The defect formation energy, maximum gap near the Fermi level and maximum atomic spin moment of point defects in crystals that contain oxygen

Using GPAW at the PBE level, we calculated the defect formation energy, maximum gap near the Fermi level and maximum atomic spin moment of 9 point defects in crystals that contain oxygen. The table summarizes the results.

| crystal | crystal structure | defect | defect formation energy (eV) | max. gap near the Fermi level (eV) | max. spin moment of an atom (μB) |
|---|---|---|---|---|---|
| Mg5ZnO6 | P2/m | Mg vacancy (site 2 of 3), cell of 23 atoms | 8.0 | 3.576 | 0.2 |
| MgZn3O4 | P-43m | Zn vacancy, cell of 31 atoms | 5.6 | 1.439 | 0.2 |
| ZrO2 | P4_2/mnm | N interstitial, cell of 25 atoms | 4.4 | 1.324 | 0.2 |
| CdAl2O4 | spinel | Al vacancy, cell of 27 atoms | 10.7 | 2.212 | 0.3 |
| MgCdSn2O6 | R3 | Sn vacancy (site 2 of 2), cell of 39 atoms | 10.2 | 1.128 | 0.4 |
| Zr3HfO8 | P-42m | Zr vacancy (site 2 of 2), cell of 23 atoms | 16.0 | 3.176 | 0.4 |
| ZrHf3O8 | P1 | Hf vacancy (site 1 of 3), cell of 23 atoms | 15.8 | 3.720 | 0.5 |
| AlFeBi2O6 | R3 | F interstitial, cell of 31 atoms | 0.3 | 0.467 | 3.9 |
| MnCO3 | R-3c | C vacancy, cell of 39 atoms | 3.3 | 0.700 | 4.4 |

A larger maximum gap near the Fermi level mostly goes with a higher defect formation energy. The trend does not hold for the Mg vacancy in Mg5ZnO6 and the Al vacancy in CdAl2O4. Although the maximum gap near the Fermi level of the Mg vacancy in Mg5ZnO6 is larger (3.576 eV versus 2.212 eV), its defect formation energy, 8.0 eV, is lower than that of the Al vacancy in CdAl2O4, 10.7 eV. At the extremes of maximum gap near the Fermi level lie the Hf vacancy in ZrHf3O8, with 3.720 eV, and the F interstitial in AlFeBi2O6, with 0.467 eV. The mean maximum gap near the Fermi level is 2.740 eV among the 3 crystals that contain zirconium and 1.587 eV among the others.